This table lists the volume per atom, minimum optical phonon frequency and Young's modulus of 8 crystals of space group Cm that contain carbon. We calculate all values with PET-OMAD-S in UPET.

| crystal | volume per atom (Å³) | min. optical phonon at Γ (cm⁻¹) | Young's modulus (GPa) |
|---|---|---|---|
| Ta2NbMoC4 | 10.796 | 100 | 401.10 |
| HfTiC2 | 11.138 | 143 | 393.86 |
| HfTa2Nb2C5 | 11.196 | 110 | 384.68 |
| Zr2Nb3C2N3 | 11.295 | 132 | 360.29 |
| Ta3NbCN3 | 13.137 | 82 | 145.11 |
| TiTa5Si3C3 | 13.604 | 82 | 193.27 |
| Si5SnC2 | 16.156 | 92 | 154.24 |
| Ge11C | 20.711 | 50 | 106.37 |

The Young's modulus ranges from 106.37 GPa for Ge11C to 401.10 GPa for Ta2NbMoC4. As a rule, though not without exceptions, the Young's modulus is lower where the volume per atom is larger. TiTa5Si3C3 breaks the pattern relative to Ta3NbCN3. Its volume per atom is larger (13.604 Å³ against 13.137 Å³), while its Young's modulus is higher (193.27 GPa against 145.11 GPa). The 4 crystals that contain niobium have a mean Young's modulus of 322.80 GPa. The others average 211.94 GPa.